# Table of effective electron masses for crystals that contain potassium

This table lists the effective electron masses of 15 crystals that contain potassium, which I calculated with r2SCAN in VASP. Unlike the other columns, the mean atomic mass needs no calculation beyond the formula.

```
crystal               structure  electron mass (mₑ)  mean atomic mass (u)
K2Mg2SbAs                  Imma                 0.2                  53.9
KZnF3          cubic perovskite                 0.5                  32.3
K2CaMgF6                  Fm-3m                 0.5                  25.7
RbKZrF6                   P-3m1                 4.1                  36.6
KSi2BO6              P2_12_12_1                 0.5                  20.2
K3Ta2NbB2O12               Amm2                 0.6                  39.3
Cs3KTi2Ag4Te8              Amm2                 1.0                 110.3
K6ZnSe4                  P6_3mc                 0.3                  56.0
K4ZnSb2                  C222_1                 0.2                  66.5
K2NaAlF6                  Fm-3m                 0.5                  24.2
K2PdBr4                  P4/mmm                 0.8                  72.0
KGeAsO                      R3m                 0.4                  50.7
K3NaH4                     Pmmm                 0.5                  18.0
KAlC2O6                     R-3                 1.3                  18.6
K3SbS4                    I-43m                 0.6                  45.9
```

I could not find a clear link between the effective electron mass and the mean atomic mass in these data.

I should point out that these calculations say nothing about whether every crystal listed can actually be made. Some are known only on paper.